## Silicon-doped crystals that contain molybdenum and their density of states near the Fermi level and substitution energy

The density of states near the Fermi level and substitution energy shown here for 8 silicon-doped crystals that contain molybdenum were not measured but calculated, with PBEsol as implemented in VASP.

```
crystal,crystal structure,defect,DOS within 0.4 eV of the Fermi level (states/eV per atom),substitution energy (eV)
Al2Mo3C,P4_132,"Si-doped, cell of 24 atoms",0.63,1.196
TiTaAl12Mo2,I4/mmm,"Si-doped, cell of 32 atoms",0.37,0.361
Al10WMo,P312,"Si-doped, cell of 48 atoms",0.20,0.062
WMoC,I-4m2,"Si-doped, cell of 30 atoms",0.45,3.770
Al5Mo,P6_322,"Si-doped, cell of 36 atoms",0.22,0.375
InMo6As,Pm-3,"Si-doped, cell of 32 atoms",0.53,-2.081
TiMoCN,P3m1,"Si-doped, cell of 32 atoms",0.49,2.138
TiAl6Mo,P4/mmm,"Si-doped, cell of 32 atoms",0.40,-0.180
```

Of the crystals in the table, Si-doped WMoC had the highest substitution energy, at 3.770 eV, and Si-doped InMo6As the lowest, at −2.081 eV. No clear relation between the substitution energy and the density of states near the Fermi level was evident in this table. Separating the 3 crystals that contain carbon from the others gave a mean substitution energy of 2.368 eV for the former and −0.293 eV for the latter.

The defect energies were calculated for neutral defects, with atoms exchanged against the pure elements.